We calculated the formation energy, mean nearest-neighbour distance and density of 9 crystals that contain silver with rev-vdW-DF2. The calculations were run in VASP. The results are in the table. Unlike the other columns, the mean atomic mass is not calculated. It is taken from the formula.

| crystal | structure | formation energy (eV/atom) | mean nearest-neighbour distance (Å) | density (g/cm³) | mean atomic mass (u) |
|---|---|---|---|---|---|
| In3CuAg2Au9 | P3m1 | 0.00 | 2.714 | 13.1 | 159.8 |
| Cu2Ag5Sn5 | P3m1 | 0.14 | 2.873 | 8.5 | 105.0 |
| Ag2PbBiI | P3m1 | −0.04 | 2.947 | 8.1 | 151.8 |
| Ag2ICl | Amm2 | −0.40 | 2.885 | 6.5 | 94.5 |
| AgBiCl2O | Cmcm | −0.92 | 2.476 | 6.4 | 80.7 |
| Ag2SnPbS5 | P3m1 | −0.26 | 2.647 | 6.2 | 78.0 |
| InAgBrCl | Amm2 | −0.67 | 2.786 | 5.0 | 84.5 |
| Co3Ag2F8 | R-3m | −1.50 | 2.097 | 4.9 | 41.9 |
| CuAgSi4N6 | P-6m2 | −0.58 | 1.751 | 4.7 | 30.6 |

Crystals with a higher formation energy mostly have a higher density as well. This is a trend, not a strict rule. CuAgSi4N6 does not fit the trend when compared with AgBiCl2O. It has the higher formation energy of the two (−0.58 eV/atom and −0.92 eV/atom). However, its density is lower (4.7 g/cm³ and 6.4 g/cm³). These results say nothing about whether the crystals can be made. Some of them exist only on paper.